What follows is a table of 6 crystals of space group I-42d with their lattice parameter c and effective electron mass, each value calculated with r2SCAN+D3(BJ) in VASP.

| crystal | c (Å) | electron mass (mₑ) |
|---|---|---|
| MgGeAs2 | 11.038 | 0.111 |
| MgSiAs2 | 10.617 | 0.343 |
| MgPbP2 | 11.828 | 0.106 |
| AlAuSe2 | 11.074 | 0.099 |
| MgSnAs2 | 11.858 | 0.094 |
| AlAuS2 | 10.484 | 0.199 |

The lattice parameter c tends to move opposite to the effective electron mass, in the sense that crystals whose effective electron mass is larger mostly have a smaller lattice parameter c. Not every pair fits, though. MgSiAs2 has an effective electron mass of 0.343 mₑ and AlAuS2 one of 0.199 mₑ, so MgSiAs2 is the one with the larger effective electron mass, and still its lattice parameter c of 10.617 Å is larger than the 10.484 Å of AlAuS2.

No crystal in the table has an effective electron mass above that of MgSiAs2, which is 0.343 mₑ, or below that of MgSnAs2, which is 0.094 mₑ. Take MgSiAs2 0.343 mₑ, MgGeAs2 0.111 mₑ, MgSnAs2 0.094 mₑ, where one element moves down its group and the rest stay the same. The effective electron mass goes down at every step.